# Calculated surface energy and work function across films with (010) faces

We run CP2K with LDA on 14 films with (010) faces and report their calculated surface energy and work function in the table.

```
crystal         crystal structure    film  surface energy (J/m²)  work function (eV)
SnPb4Se5(010)                R-3m   6.4 Å                    0.6                 4.3
La3Pb7(010)                  Cmmm  13.0 Å                    0.8                 3.5
ZrTe(010)                    Pnma   3.7 Å                    1.0                 4.2
NiSb2(010)                   Pnnm   6.4 Å                    1.2                 4.6
Al4Cu(010)                   Immm   7.7 Å                    1.2                 4.5
ScTiN2(010)                  Pmmn   8.8 Å                    1.5                 3.0
CoSbS(010)                 Pmn2_1   9.7 Å                    1.6                 4.4
NiGe(010)                    Pnma   6.9 Å                    1.9                 4.6
ZrTiSi2(010)               P2_1/m   5.6 Å                    2.2                 4.2
TiSi2(010)                   Fddd   6.2 Å                    2.2                 4.9
VCrAs2(010)                Pmc2_1  12.3 Å                    2.6                 3.6
TiMo(010)                    Cmme   6.8 Å                    2.6                 5.0
ZrTiMo2C4(010)               C2/m   7.7 Å                    3.4                 4.1
Ti4CN3(010)                  C2/m   4.5 Å                    3.7                 3.8
```

Of all entries, Ti4CN3(010) has the highest surface energy, at 3.7 J/m², and SnPb4Se5(010) has the lowest, at 0.6 J/m². In this table, the surface energy and the work function show no clear relation.